# Net spin moment per atom, density and mean nearest-neighbour distance calculated for crystals of space group P2_1/c

Calculated values of net spin moment per atom, density and mean nearest-neighbour distance are given below for 6 crystals of space group P2_1/c. All were obtained with PBEsol using the unnamed code.

| crystal | net moment per atom (μB) | density (g/cm³) | mean nearest-neighbour distance (Å) |
|---|---|---|---|
| NbVSe4 | 0.3 | 6.40 | 2.49 |
| HfVSe4 | 0.2 | 7.08 | 2.49 |
| HfVO4 | 0.2 | 7.37 | 1.94 |
| HfVS4 | 0.2 | 5.32 | 2.35 |
| Na2CuF4 | 0.1 | 3.59 | 2.01 |
| VP2O7 | 0.1 | 2.85 | 1.56 |

The density ranges from 2.85 g/cm³ for VP2O7 to 7.37 g/cm³ for HfVO4. Crystals with a higher density tend to have a larger net spin moment per atom as well. This tendency is not followed by HfVO4 and NbVSe4. Although HfVO4 has the higher density (7.37 g/cm³ against 6.40 g/cm³), its net spin moment per atom is smaller (0.2 μB against 0.3 μB). In the series HfVO4 7.37 g/cm³, HfVS4 5.32 g/cm³, HfVSe4 7.08 g/cm³, a single element is replaced by the next one down its group, but the density does not change in one direction throughout. For the 3 crystals that contain hafnium, the density averages 6.59 g/cm³, whereas the remaining crystals average 4.28 g/cm³.